# Calculated Debye temperature and density of crystals that contain yttrium

For 8 crystals that contain yttrium we collect here the Debye temperature and density, obtained from calculations with SevenNet-0 in SevenNet 0.13.0.

| crystal | elastic Debye temperature (K) | density (g/cm³) |
|---|---|---|
| La3Y3TaNbO14 (P1) | 439.4 | 6.19 |
| YSc6InN8 (C2/m) | 647.3 | 5.01 |
| ThYNi4B4C2 (Cmmm) | 404.8 | 7.65 |
| La2LuY3O9 (Cm) | 365.3 | 6.44 |
| YFePt4 (P-6m2) | 227.9 | 14.35 |
| YScGaN3 (Imm2) | 497.6 | 5.58 |
| YScP2O8 (I-4m2) | 582.0 | 3.86 |
| YV2InO8 (I-4) | 397.9 | 5.05 |

On the whole, the Debye temperature is lower in crystals whose density is higher, although not in every case. The tendency breaks down for La3Y3TaNbO14 and YV2InO8: La3Y3TaNbO14 has the higher density of the two (6.19 g/cm³ against 5.05 g/cm³), yet its Debye temperature (439.4 K) is higher than that of YV2InO8 (397.9 K). Of the crystals in the table, YSc6InN8 has the highest Debye temperature, at 647.3 K, and YFePt4 the lowest, at 227.9 K.